### Crystals that contain gallium: effective hole mass and band gap

This memo covers 8 crystals that contain gallium. Their effective hole mass and band gap were calculated with SIESTA 5.4.2 using LDA, and the results are tabulated below. The crystal structures were relaxed beforehand with PBEsol. The mean atomic mass is not a calculated result: it follows directly from the chemical formula.

```
crystal     structure  hole mass (mₑ)  band gap (eV)  mean atomic mass (u)
ScGaCu2O4       P-31m             2.2            1.7                    38
Al2Ga3BN6          Cm             0.8            3.2                    30
Al3Ga4As7         R3m             0.1            0.8                    63
Sc2GaN3         P-3m1             0.7            0.7                    34
AlGa2N3          C2/c             0.6            1.2                    35
AlGa2In2P5        R3m             0.2            0.9                    55
YGa2BN4            Cm             1.4            1.2                    37
AlGaInAs3        Imm2             0.1            0.4                    73
```

The largest band gap belongs to Al2Ga3BN6 (3.2 eV) and the smallest to AlGaInAs3 (0.4 eV). Crystals whose band gap is larger mostly show a larger effective hole mass as well. Compare AlGa2In2P5 with Sc2GaN3: band gap 0.9 eV against 0.7 eV, effective hole mass 0.2 mₑ against 0.7 mₑ. Here the larger band gap comes with a smaller effective hole mass, contrary to the tendency. These results say nothing about whether every crystal listed can be synthesised. Some are known only from calculation.